# Calculated formation energy, longitudinal speed of sound and elastic constant C12 of crystals of two elements

Using CP2K at the PBE level, we calculated the formation energy, longitudinal speed of sound and elastic constant C12 of 9 crystals of two elements. The table summarizes the results.

| crystal | structure | formation energy (eV/atom) | longitudinal speed of sound (km/s) | C12 (GPa) |
|---|---|---|---|---|
| NbTe4 | P4/mcc | -0.292 | 2.996 | 17.4 |
| Si3Sn5 | P-43m | 0.164 | 4.369 | 31.2 |
| Si3Ge5 | P-43m | 0.035 | 5.858 | 42.3 |
| NbGe | rock salt | -0.104 | 5.294 | 44.6 |
| HfAl3 | Cu3Au type | -0.407 | 5.427 | 67.3 |
| YRh | CsCl type | -0.856 | 4.416 | 87.1 |
| Nb3Si | Pm-3n | -0.358 | 6.086 | 114.4 |
| FeCo | CsCl type | -0.095 | 6.325 | 157.7 |
| WMo | CsCl type | -0.010 | 5.659 | 175.8 |

The highest longitudinal speed of sound belongs to FeCo (6.325 km/s), the lowest to NbTe4 (2.996 km/s). A higher longitudinal speed of sound mostly goes with a higher elastic constant C12. Compared with YRh, Si3Ge5 has a higher longitudinal speed of sound, 5.858 km/s against 4.416 km/s, and nevertheless a lower elastic constant C12, 42.3 GPa against 87.1 GPa. The comparison of Nb3Si with WMo shows the same kind of deviation, as Nb3Si has a higher longitudinal speed of sound, 6.086 km/s compared with 5.659 km/s, and nevertheless a lower elastic constant C12, 114.4 GPa compared with 175.8 GPa.